# Band gaps across a set of crystals that contain hafnium

For 8 crystals that contain hafnium, the band gaps were calculated with LDA (VWN) using FLEUR MaX-R8.1, and the results are collected in the following table. The crystal structures used here had been relaxed beforehand with PBE+D3(BJ). Of the quantities in the table, the mean atomic mass is the one that follows from the formula rather than from a calculation.

```
crystal    structure  band gap (eV)  mean atomic mass (u)
HfSe2       P6_3/mmc          0.000                 112.1
HfSiTe        P4/nmm          0.000                 111.4
HfPtSe2S2       C2/m          0.000                  99.3
HfReSe2S2       P3m1          0.000                  97.8
HfSeS         P2_1/m          0.393                  96.5
Hf3Se2S4       P-3m1          0.354                  91.3
HfNCl           R-3m          2.072                  76.0
ZrHf3S8         C2/m          0.613                  73.6
```

Averaged over the 5 crystals that contain selenium, the band gap is 0.149 eV, compared with 0.895 eV for the others. Sorting the crystals by band gap reveals a general tendency for the mean atomic mass to be lower where the band gap is larger. The trend does not hold for every pair. For HfSeS the band gap is 0.393 eV, larger than the 0.354 eV of Hf3Se2S4, but the mean atomic mass of HfSeS is 96.5 u, which is higher than the 91.3 u found for Hf3Se2S4.